We computed the density and lattice parameter a of 6 crystals of space group Pa-3 that contain selenium with r2SCAN+rVV10 in VASP 6.6.1. The values are listed below.

<table>
<tr><th>crystal</th><th>density (g/cm³)</th><th>a (Å)</th></tr>
<tr><td>NiSe2</td><td>7.03</td><td>5.894</td></tr>
<tr><td>RuSe2</td><td>8.13</td><td>5.958</td></tr>
<tr><td>CrSe2</td><td>6.16</td><td>6.095</td></tr>
<tr><td>PdSe2</td><td>7.33</td><td>6.211</td></tr>
<tr><td>TiSe2</td><td>5.49</td><td>6.293</td></tr>
<tr><td>Se2C</td><td>3.19</td><td>7.071</td></tr>
</table>

Looking down the table, one sees that the lattice parameter a mostly runs opposite to the density: crystals with a higher density usually have a smaller lattice parameter a. The trend does not hold for RuSe2 and NiSe2. Although RuSe2 has the higher density of the two (8.13 g/cm³ against 7.03 g/cm³), its lattice parameter a is larger than that of NiSe2 (5.958 Å against 5.894 Å). The highest density in the table belongs to RuSe2, with 8.13 g/cm³, and the lowest density to Se2C, with 3.19 g/cm³.